### Crystals with the half-Heusler structure: volume per atom, formation energy, density and isotopically pure lattice thermal conductivity at 300 K

This entry recorded the volume per atom, formation energy, density and isotopically pure lattice thermal conductivity at 300 K of 8 crystals with the half-Heusler structure. All values were calculated at the PET-OMat-S level with UPET.

<table>
<tr><th>crystal</th><th>volume per atom (Å³)</th><th>formation energy (eV/atom)</th><th>density (g/cm³)</th><th>lattice thermal conductivity at 300 K, single isotopes (W/(m K))</th></tr>
<tr><td>HfNiSi</td><td>16.00</td><td>-0.81</td><td>9.178</td><td>32.5</td></tr>
<tr><td>TiPdGe</td><td>17.63</td><td>-0.62</td><td>7.123</td><td>24.9</td></tr>
<tr><td>NbCoSn</td><td>17.77</td><td>-0.31</td><td>8.425</td><td>16.9</td></tr>
<tr><td>ZrCoBi</td><td>20.14</td><td>-0.42</td><td>9.869</td><td>16.3</td></tr>
<tr><td>TiNiSn</td><td>17.51</td><td>-0.54</td><td>7.120</td><td>14.9</td></tr>
<tr><td>ScPtSb</td><td>21.74</td><td>-1.15</td><td>9.210</td><td>11.2</td></tr>
<tr><td>LiZnAs</td><td>17.67</td><td>-0.52</td><td>4.612</td><td>5.4</td></tr>
<tr><td>YPtSb</td><td>24.12</td><td>-1.21</td><td>9.309</td><td>4.4</td></tr>
</table>

The volume per atom ranged from 16.00 Å³ for HfNiSi to 24.12 Å³ for YPtSb. The crystals with the higher isotopically pure lattice thermal conductivity at 300 K generally had the smaller volume per atom. The tendency did not hold for NbCoSn and TiNiSn. With a higher isotopically pure lattice thermal conductivity at 300 K (16.9 W/(m K) against 14.9 W/(m K)), NbCoSn nevertheless had the larger volume per atom of the two (17.77 Å³ against 17.51 Å³).